### Calculated bulk modulus and formation energy of crystals that contain strontium

All bulk modulus and formation energy values for the 17 crystals that contain strontium below were calculated in MACE 0.3.16 at the MACE-MPA-0 level.

| crystal | structure | bulk modulus (GPa) | formation energy (eV/atom) |
|---|---|---|---|
| SrHfO3 | cubic perovskite | 164 | -3.52 |
| SrTiNiAs2 | I-4m2 | 68 | -0.88 |
| SrPbO3 | cubic perovskite | 111 | -1.77 |
| Sr2ZrOsO6 | P4/mmm | 159 | -2.57 |
| SrCa3 | Cu3Au type | 16 | 0.01 |
| SrAg4PbO4 | C2 | 35 | -0.95 |
| SrCaSn2O6 | Pmm2 | 130 | -2.30 |
| Sr2CuTeO6 | Fm-3m | 116 | -1.94 |
| Sr3SiO | Imma | 50 | -1.38 |
| Sr4BiSb | Cmcm | 27 | -0.79 |
| SrPd2AsP | I4mm | 82 | -0.79 |
| Ba2SrO3 | Cmcm | 67 | -2.63 |
| Sr4HfTiNb2O12 | I4/mmm | 168 | -3.16 |
| BaSr2Nb3O9 | P4/mmm | 166 | -2.91 |
| Sr4CoCuN4 | C2/m | 62 | -0.55 |
| SrSi2 | I4_1/amd | 58 | -0.36 |
| SrCa2Te3 | C2/c | 34 | -1.70 |

There is a general tendency for the bulk modulus to be lower in crystals whose formation energy is higher. SrPd2AsP and SrCa2Te3 go against this: SrPd2AsP has the higher formation energy of the two (-0.79 eV/atom against -1.70 eV/atom), yet its bulk modulus is higher (82 GPa against 34 GPa).